A worked example: minimum direct gap, mean nearest-neighbour distance and density in crystals that contain indium

Each row of the table is one of 16 crystals that contain indium, and the columns give the minimum direct gap, mean nearest-neighbour distance and density. These values were obtained by calculation with PBE+D3 in VASP 6.6.1.

<table>
<tr><th>crystal</th><th>structure</th><th>minimum direct gap (eV)</th><th>mean nearest-neighbour distance (Å)</th><th>density (g/cm³)</th></tr>
<tr><td>GaInN2</td><td>R-3m</td><td>0.61</td><td>2.20</td><td>7.9</td></tr>
<tr><td>LaIn2BiO6</td><td>P-3m1</td><td>2.36</td><td>2.19</td><td>7.1</td></tr>
<tr><td>InCuO2</td><td>P6_3/mmc</td><td>0.63</td><td>1.94</td><td>6.2</td></tr>
<tr><td>GaInCu2O4</td><td>P-3m1</td><td>0.90</td><td>1.92</td><td>6.2</td></tr>
<tr><td>AlInO3</td><td>R3c</td><td>2.36</td><td>1.94</td><td>6.1</td></tr>
<tr><td>InTe</td><td>P6_3/mmc</td><td>0.17</td><td>2.83</td><td>5.5</td></tr>
<tr><td>InSe</td><td>R3m</td><td>0.22</td><td>2.67</td><td>5.4</td></tr>
<tr><td>InSe</td><td>P-6m2</td><td>0.23</td><td>2.67</td><td>5.4</td></tr>
<tr><td>InSe</td><td>P6_3/mmc</td><td>0.28</td><td>2.67</td><td>5.3</td></tr>
<tr><td>Ga3InSe4</td><td>P3m1</td><td>0.52</td><td>2.52</td><td>5.1</td></tr>
<tr><td>In2SeS</td><td>P-6m2</td><td>0.45</td><td>2.60</td><td>5.0</td></tr>
<tr><td>InAlSb2</td><td>P-4m2</td><td>0.41</td><td>2.73</td><td>4.9</td></tr>
<tr><td>InAlSb2</td><td>R3m</td><td>0.32</td><td>2.72</td><td>4.9</td></tr>
<tr><td>InP</td><td>zinc blende</td><td>0.56</td><td>2.56</td><td>4.7</td></tr>
<tr><td>AlIn2SbP2</td><td>Imm2</td><td>0.27</td><td>2.54</td><td>4.5</td></tr>
<tr><td>AlInAsP</td><td>R3m</td><td>0.71</td><td>2.48</td><td>4.2</td></tr>
</table>

If we take only the crystals that contain oxygen, there are 4 of them, and their mean minimum direct gap is 1.56 eV. The remaining ones come to 0.40 eV. In this table, minimum direct gap and mean nearest-neighbour distance tend to pull against each other, with a larger minimum direct gap in most cases pairing with a smaller mean nearest-neighbour distance. InAlSb2 (P-4m2) and InSe (R3m) run against this tendency. InAlSb2 (P-4m2) has the larger minimum direct gap of the two (0.41 eV and 0.22 eV), while its mean nearest-neighbour distance is larger (2.73 Å and 2.67 Å).